**A table of maximum atomic spin moment and work function for films that contain palladium**

We calculated the maximum atomic spin moment and work function of 14 films that contain palladium with r2SCAN in the unnamed plane-wave code and list the results below. Geometries come from a separate, earlier relaxation with PBEsol.

| crystal | crystal structure | film | max. spin moment of an atom (μB) | work function (eV) |
|---|---|---|---|---|
| Mn2FeCuPd2Si2(110) | – | 8 Å, Cu at the surface | 4.055 | 4.640 |
| Mn2FeCoPd2Si2(110) | – | 8 Å, Co at the surface | 3.954 | 4.527 |
| Mn5Ni2Pd3Ge5(10-10) | – | 10 Å, Ni at the surface | 3.945 | 4.479 |
| MnCoNiPd(110) | Pmm2 | 4.2 Å | 3.895 | 4.679 |
| MnFePdSi(110) | F-43m | 8.2 Å | 3.866 | 4.562 |
| Th5Mn4Pd6Si10(100) | – | 10 Å, Mn at the surface | 3.425 | 4.051 |
| Fe6PdPt(111) | – | 8 Å, Pd at the surface | 3.132 | 4.888 |
| Co3Ni3Pd2Pt(11-20) | – | 8 Å, Pt at the surface | 2.168 | 4.704 |
| CoPd(110) | Pmmm | 6.4 Å | 2.156 | 4.924 |
| NiPd(110) | P4/mmm | 5.6 Å | 1.045 | 4.842 |
| Ni3Pd(110) | – | 8 Å, Pd at the surface | 0.940 | 4.849 |
| Ni5Cu2Pd3(110) | – | 9 Å, Cu at the surface | 0.940 | 4.687 |
| Ni4Pd2Pt3(001) | – | 12 Å, Pd at the surface | 0.938 | 4.825 |
| Ni6AuPd(110) | – | 8 Å, Au at the surface | 0.910 | 5.040 |

At the top of the maximum atomic spin moment scale stands Mn2FeCuPd2Si2(110) with 4.055 μB, at the bottom Ni6AuPd(110) with 0.910 μB. Crystals with a larger maximum atomic spin moment tend to have a smaller work function. The trend does not hold for Fe6PdPt(111) relative to Ni5Cu2Pd3(110). The maximum atomic spin moment is larger for Fe6PdPt(111) (3.132 μB) than for Ni5Cu2Pd3(110) (0.940 μB), while the work function is larger for Fe6PdPt(111) (4.888 eV) than for Ni5Cu2Pd3(110) (4.687 eV).